## Chromium-doped crystals: maximum atomic spin moment, substitution energy and density of states near the Fermi level

Below are 6 chromium-doped crystals. For each one the table gives the maximum atomic spin moment, substitution energy and density of states near the Fermi level, as calculated with PBEsol in Quantum ESPRESSO 7.5.

```
crystal  crystal structure                      defect  max. spin moment of an atom (μB)  substitution energy (eV)  DOS within 0.4 eV of the Fermi level (states/eV per atom)
TiVO4                 Cmmm  Cr-doped, cell of 24 atoms                               2.1                       1.2                                                        0.4
MnS              rock salt  Cr-doped, cell of 32 atoms                               3.8                      -0.1                                                        0.6
MnAuSb        half-Heusler  Cr-doped, cell of 24 atoms                               4.2                       0.3                                                        0.5
VO2               P4_2/mnm  Cr-doped, cell of 24 atoms                               2.0                       1.3                                                        0.5
VFeN2                P-4m2  Cr-doped, cell of 32 atoms                               0.9                       0.8                                                        0.8
MnGaNi            P6_3/mmc  Cr-doped, cell of 36 atoms                               2.9                       0.5                                                        0.7
```

A higher substitution energy mostly comes with a smaller maximum atomic spin moment in this table, though not in every case. Exceptions exist. For Cr-doped TiVO4, the substitution energy is 1.2 eV and the maximum atomic spin moment 2.1 μB, for Cr-doped VFeN2 they are 0.8 eV and 0.9 μB, so the substitution energy of Cr-doped TiVO4 is higher while its maximum atomic spin moment is larger.

The table spans substitution energy values from -0.1 eV for Cr-doped MnS up to 1.3 eV for Cr-doped VO2. The 3 crystals that contain vanadium have a mean substitution energy of 1.1 eV. The rest average 0.2 eV. Defects are treated as neutral, with energies taken relative to the pure elements as the source and sink of atoms.